Calculated formation energy and effective electron mass of crystals that contain hafnium

What follows is a table of 6 crystals that contain hafnium. The formation energy and effective electron mass given for each were calculated in VASP with LDA.

```
crystal                formation energy (eV/atom)  electron mass (mₑ)
Sr3ZrHf2O9 (Cmmm)                         -3.7349               0.463
Sr2ZrHfO6 (P4/mmm)                        -3.7150               0.465
BaSrHfTiO6 (Pmm2)                         -3.6645               0.598
ZrHf4TiSi2O16 (P-4m2)                     -3.5910               2.132
ZrHfW2O10 (P1)                            -3.0095               1.230
HfSiGeO6 (P2)                             -2.8434               0.609
```

A higher formation energy mostly goes together with a larger effective electron mass in this table, although some crystals depart from this. Compare HfSiGeO6 with ZrHf4TiSi2O16. The formation energy is -2.8434 eV/atom for HfSiGeO6 and -3.5910 eV/atom for ZrHf4TiSi2O16, so that of HfSiGeO6 is higher. Even so, the effective electron mass of HfSiGeO6, 0.609 mₑ, is smaller than that of ZrHf4TiSi2O16, 2.132 mₑ. Calculations of this kind do not show whether all of these crystals can be made, and some of them exist only on paper.